With LDA in VASP 6.6.1, the volume per atom and formation energy were calculated for 10 crystals of space group Pnma. The results are listed in the table. Unlike the other columns, the mean atomic mass is taken from the formula. No calculation is needed for it.

| crystal | volume per atom (Å³) | mean atomic mass (u) | formation energy (eV/atom) |
|---|---|---|---|
| CsPbI3 | 41.190 | 144.2 | -1.3368 |
| CsPbBr3 | 34.295 | 116.0 | -1.5589 |
| CsPbCl3 | 30.211 | 89.3 | -1.6797 |
| PtGe | 16.015 | 133.9 | -0.5113 |
| TiSi | 14.209 | 38.0 | -0.8580 |
| CuAsO | 14.006 | 51.5 | -0.5361 |
| MnIrSi | 13.066 | 91.7 | -0.4003 |
| NiBiO3 | 10.685 | 63.1 | -1.3261 |
| MgTiO3 | 9.548 | 24.0 | -3.3003 |
| CoB | 7.362 | 34.9 | -0.5295 |

The volume per atom ranges from 7.362 Å³ for CoB to 41.190 Å³ for CsPbI3. On the whole, the volume per atom is larger in crystals whose mean atomic mass is higher. The trend is not without exceptions. Against this tendency, the volume per atom of MnIrSi (13.066 Å³) is smaller than that of TiSi (14.209 Å³), although MnIrSi has a higher mean atomic mass (91.7 u against 38.0 u). Averaged over the 3 crystals that contain lead, the volume per atom is 35.232 Å³. Averaged over the others, it is 12.127 Å³. A steady rise in volume per atom is seen down the group: CsPbCl3 30.211 Å³, CsPbBr3 34.295 Å³, CsPbI3 41.190 Å³. Only one element is changed. Volumes calculated with LDA are usually slightly smaller than measured ones. As a result, densities are slightly too high.